Calculated volume per atom and density for crystals of two elements

Listed below are the volume per atom and density of 14 crystals of two elements, as calculated with PBEsol+D4 in the unnamed plane-wave code. The mean atomic mass in the table is not a calculated result. It follows directly from the formula.

```json
[
  {"crystal": "AgBr (rock salt)", "mean atomic mass (u)": 93.9, "volume per atom (Å³)": 22.22, "density (g/cm³)": 7.0},
  {"crystal": "SnSb (rock salt)", "mean atomic mass (u)": 120.2, "volume per atom (Å³)": 27.50, "density (g/cm³)": 7.3},
  {"crystal": "SrO (rock salt)", "mean atomic mass (u)": 51.8, "volume per atom (Å³)": 16.62, "density (g/cm³)": 5.2},
  {"crystal": "AlN (zinc blende)", "mean atomic mass (u)": 20.5, "volume per atom (Å³)": 10.35, "density (g/cm³)": 3.3},
  {"crystal": "TlBr (CsCl type)", "mean atomic mass (u)": 142.1, "volume per atom (Å³)": 31.46, "density (g/cm³)": 7.5},
  {"crystal": "MgS (rock salt)", "mean atomic mass (u)": 28.2, "volume per atom (Å³)": 17.07, "density (g/cm³)": 2.7},
  {"crystal": "Al3Cu2 (P-3m1)", "mean atomic mass (u)": 41.6, "volume per atom (Å³)": 14.18, "density (g/cm³)": 4.9},
  {"crystal": "AgI (zinc blende)", "mean atomic mass (u)": 117.4, "volume per atom (Å³)": 32.65, "density (g/cm³)": 6.0},
  {"crystal": "CoO (zinc blende)", "mean atomic mass (u)": 37.5, "volume per atom (Å³)": 10.26, "density (g/cm³)": 6.1},
  {"crystal": "MoP (WC type)", "mean atomic mass (u)": 63.5, "volume per atom (Å³)": 13.91, "density (g/cm³)": 7.6},
  {"crystal": "CsBr (rock salt)", "mean atomic mass (u)": 106.4, "volume per atom (Å³)": 45.46, "density (g/cm³)": 3.9},
  {"crystal": "YCu (CsCl type)", "mean atomic mass (u)": 76.2, "volume per atom (Å³)": 19.65, "density (g/cm³)": 6.4},
  {"crystal": "KBr (rock salt)", "mean atomic mass (u)": 59.5, "volume per atom (Å³)": 34.23, "density (g/cm³)": 2.9},
  {"crystal": "NaCl (CsCl type)", "mean atomic mass (u)": 29.2, "volume per atom (Å³)": 20.14, "density (g/cm³)": 2.4}
]
```

In most cases, the crystal with the higher density also has the higher mean atomic mass. CoO and CsBr go against this tendency. With a density of 6.1 g/cm³, CoO is above CsBr (3.9 g/cm³), while the mean atomic mass of CoO, 37.5 u, is lower than that of CsBr, 106.4 u. The density of CsBr is lower than that of CoO, despite its heavier atoms. Its atoms take up more room (45.46 Å³ against 10.26 Å³ per atom), and since density is mean atomic mass divided by volume per atom, this is what decides it. Compare TlBr and MoP: with a density of 7.5 g/cm³ and 7.6 g/cm³, they are very close, yet the mean atomic mass is 142.1 u for one and 63.5 u for the other.